**Calculated density and volume per atom of crystals of space group Pm-3n that contain germanium**

For 13 crystals of space group Pm-3n that contain germanium, the density and volume per atom given below were obtained from PET-OMat-S calculations carried out in UPET. Unlike the other columns, the mean atomic mass is determined by the formula alone and was not calculated.

```
crystal  mean atomic mass (u)  density (g/cm³)  volume per atom (Å³)
Ti3Ge                      54            5.591                 16.05
V3Ge                       56            6.926                 13.51
Cr3Ge                      57            7.896                 12.02
Mn3Ge                      59            8.409                 11.72
TiGe3                      66            6.434                 17.15
VGe3                       67            6.799                 16.41
NbGe3                      78            7.491                 17.22
MoGe3                      78            8.074                 16.14
Nb3Ge                      88            8.436                 17.29
Mo3Ge                      90            9.841                 15.21
TaGe3                     100            9.649                 17.16
Hf3Ge                     152           12.556                 20.11
Ta3Ge                     154           14.686                 17.40
```

A higher mean atomic mass is, for most entries, accompanied by a larger volume per atom. The trend does not hold for Mo3Ge and TiGe3. Although the mean atomic mass of Mo3Ge, 90 u, is higher than that of TiGe3, 66 u, the volume per atom of Mo3Ge (15.21 Å³) is smaller than that of TiGe3 (17.15 Å³). A further deviation concerns Mn3Ge. Its mean atomic mass is higher than that of Ti3Ge (59 u against 54 u), but its volume per atom is nevertheless smaller, at 11.72 Å³ compared with 16.05 Å³ for Ti3Ge. Descending the group gives VGe3 16.41 Å³, NbGe3 17.22 Å³, TaGe3 17.16 Å³, so the volume per atom does not vary monotonically with the position in the group. With 20.11 Å³, Hf3Ge has the largest volume per atom of all entries, whereas the volume per atom of Mn3Ge, 11.72 Å³, is the smallest.